This table lists 12 crystals of four elements. For each one it gives the shear modulus, Debye temperature and band gap. All values were calculated with PBEsol in Quantum ESPRESSO.

```
crystal       structure  shear modulus (GPa)  elastic Debye temperature (K)  band gap (eV)
ZrHf2SnO8          Pmmm                98.20                          511.4          2.377
Rb2KAuO          P4/mmm                11.10                          164.9          0.169
Al2In2Sb3As        Pmm2                25.77                          242.4          0.308
HfSi4GeN8         F-43m               140.62                          760.3          2.952
MgZnCdS3         C222_1                21.57                          286.6          1.990
Cs2NaScCl6        Fm-3m                12.64                          215.5          3.970
MgSiAsP      I2_12_12_1                29.29                          372.2          1.083
Ti6AlInC2         Fm-3m               105.66                          610.4          0.000
Cd2HgTeS2          P3m1                14.56                          170.8          0.000
Cs2MgZnF6         Fm-3m                36.57                          355.7          5.410
MgGa4CdO8         F-43m                64.10                          496.7          2.297
La6AlInN2         Fm-3m                45.21                          295.3          0.000
```

Which crystal has the highest shear modulus? That's HfSi4GeN8, at 140.62 GPa. The lowest belongs to Rb2KAuO, at 11.10 GPa. Now compare the Debye temperature with the shear modulus. A higher Debye temperature mostly comes with a higher shear modulus. But look at MgSiAsP and La6AlInN2. MgSiAsP has the higher Debye temperature, 372.2 K against 295.3 K. Yet its shear modulus is lower: 29.29 GPa against 45.21 GPa.

Band gaps from PBEsol are usually smaller than measured ones. One thing to keep in mind. These calculations do not tell us whether every one of these crystals can be made. Some exist only on paper.